Crystals that contain aluminium: maximum zone-centre phonon frequency without LO shift and density of states near the Fermi level

The numbers in this table are calculated, not measured: maximum zone-centre phonon frequency without LO shift and density of states near the Fermi level for 15 crystals that contain aluminium, from RPBE runs in SIESTA 5.4.2.

```
crystal,"max. phonon at Γ, no LO shift (cm⁻¹)",DOS within 0.2 eV of the Fermi level (states/eV per atom)
TaAl2 (P6/mmm),369.65,0.68
NbAl2 (P6/mmm),376.35,0.63
Al2Mo (CdI2 type),396.55,0.58
Al4CoPt (I422),350.87,0.58
Al2Co (I4/mmm),457.78,0.52
SrAl2 (cubic Laves),279.86,0.51
LaAl4 (I4/mmm),366.56,0.50
Al2Co (CdI2 type),382.05,0.41
Al2Pt (antifluorite),280.79,0.40
Al3Cu (C2/m),349.00,0.35
AlSbP2 (P-4m2),372.95,0.30
BaAl4 (I4/mmm),321.84,0.26
SrAl4 (I4/mmm),357.12,0.25
Al2Re (CdI2 type),382.28,0.24
Al2PN (P-4m2),505.10,0.07
```

In this table, density of states near the Fermi level and maximum zone-centre phonon frequency without LO shift don't show any clear relation. The density of states near the Fermi level of Al2Co (I4/mmm) (0.52 states/eV per atom) is almost that of SrAl2 (0.51 states/eV per atom), while the maximum zone-centre phonon frequency without LO shift is 457.78 cm⁻¹ for Al2Co (I4/mmm) and 279.86 cm⁻¹ for SrAl2.